**Calculated energy above the bulk and work function of sheets that contain sulfur**

The table lists the energy above the bulk and work function of 7 sheets that contain sulfur, as calculated with r2SCAN+D3(BJ)-ATM in the unnamed code.

| crystal | form | energy above the bulk (J/m²) | work function (eV) |
|---|---|---|---|
| TaS2 | 3 layers | 0.333 | 6.1 |
| NbSnS4 | single layer | 0.277 | 5.7 |
| ReMoS4 | 2 layers | 0.343 | 4.5 |
| VWS4 | single layer | 0.364 | 6.0 |
| TaWS4 | 4 layers | 0.355 | 6.0 |
| Nb2PdSe2S4 | 2 layers | 0.342 | 5.4 |
| TaSnS4 | single layer | 0.267 | 5.6 |

In this table, energy above the bulk and work function do not appear to be related in any clear way.